For 18 films with (100) faces, the mean nearest-neighbour distance and surface energy were calculated with SevenNet-0, using SevenNet 0.13.0. The values are collected below.

| crystal | crystal structure | film | mean nearest-neighbour distance (Å) | surface energy (J/m²) |
|---|---|---|---|---|
| CuAg2Sn(100) | Pmn2_1 | 9.2 Å | 2.824 | 0.612 |
| TiNb(100) | Cmmm | 8.2 Å | 2.764 | 2.186 |
| NbW(100) | Cmmm | 8.0 Å | 2.720 | 3.354 |
| ZnCd2Te3(100) | Imm2 | 6.7 Å | 2.708 | 0.191 |
| Cu2AgAuSn2(100) | I4mm | 6.3 Å | 2.691 | 0.629 |
| SrPd2As2(100) | I4/mmm | 8.7 Å | 2.635 | 0.473 |
| WMoSi4(100) | C2/m | 7.9 Å | 2.560 | 1.230 |
| W2MoSi6(100) | Fmmm | 9.1 Å | 2.546 | 1.261 |
| Ag2HgGeSe4(100) | I-42m | 8.8 Å | 2.475 | 0.283 |
| CoNiCuRu(100) | I-4m2 | 5.3 Å | 2.469 | 1.845 |
| HfNiSi2(100) | Pmn2_1 | 5.7 Å | 2.447 | 1.176 |
| In5AsP2N2(100) | I-4m2 | 3.9 Å | 2.280 | 0.450 |
| CaZrO3(100) | Pnma | 11.6 Å | 2.109 | 1.076 |
| Sr2CuO3(100) | Immm | 7.1 Å | 2.086 | 1.057 |
| Sr2TiO4(100) | I4/mmm | 3.9 Å | 2.058 | 0.735 |
| CaLaAlO4(100) | I4mm | 3.7 Å | 2.028 | 0.953 |
| TiGeO4(100) | Cmmm | 12.8 Å | 1.866 | 0.465 |
| Al2O3(100) | C2/m | 11.6 Å | 1.800 | 0.586 |

No crystal here has a surface energy above that of NbW(100), which is 3.354 J/m², and none has one below that of ZnCd2Te3(100), which is 0.191 J/m². Knowing the surface energy of a crystal in this set says little about its mean nearest-neighbour distance. Taking only the 3 crystals that contain tungsten, the mean surface energy comes to 1.948 J/m², against 0.848 J/m² for the remaining ones. The surface energy is almost equal for SrPd2As2(100) (0.473 J/m²) and TiGeO4(100) (0.465 J/m²), but the mean nearest-neighbour distance is 2.635 Å for the first and 1.866 Å for the second.